UPET 0.3.1 calculations with PET-OMat-S gave the shear modulus, maximum zone-centre phonon frequency without LO shift, minimum optical phonon frequency and mean nearest-neighbour distance of the 11 crystals of space group Cmmm that contain nickel set out in the table.

\begin{tabular}{lrrrr}
\hline
crystal & shear modulus (GPa) & max. phonon at Γ, no LO shift (cm⁻¹) & min. optical phonon at Γ (cm⁻¹) & mean nearest-neighbour distance (Å) \\
\hline
In3Ni2Au & 35.8 & 211.04 & 56.3 & 2.69 \\
Co2NiPt3 & 95.8 & 223.98 & 91.0 & 2.63 \\
Ni9PdPt2 & 86.2 & 260.06 & 80.6 & 2.57 \\
MnNi2Pt & 83.7 & 262.95 & 95.2 & 2.60 \\
MnFeNiPt & 104.0 & 284.64 & 75.4 & 2.45 \\
Fe5Ni & 67.7 & 292.84 & 115.0 & 2.46 \\
AlNiCu2 & 41.3 & 316.19 & 90.0 & 2.55 \\
Al8Ni5Cu2Rh & 65.4 & 358.11 & 57.6 & 2.52 \\
FeNi3Si8 & 41.5 & 383.51 & 72.2 & 2.31 \\
CoNi2RuSi8 & 43.3 & 393.16 & 85.4 & 2.35 \\
Ni3RuSi8 & 39.1 & 403.06 & 84.1 & 2.36 \\
\hline
\end{tabular}

Of the crystals listed, In3Ni2Au has the largest mean nearest-neighbour distance, at 2.69 Å, whilst FeNi3Si8 has the smallest, at 2.31 Å. On the whole, crystals with a larger mean nearest-neighbour distance have a lower maximum zone-centre phonon frequency without LO shift. The tendency is not without exceptions. It does not hold for AlNiCu2 against MnFeNiPt: mean nearest-neighbour distance 2.55 Å against 2.45 Å, but maximum zone-centre phonon frequency without LO shift 316.19 cm⁻¹ against 284.64 cm⁻¹, so the maximum zone-centre phonon frequency without LO shift of AlNiCu2 is higher.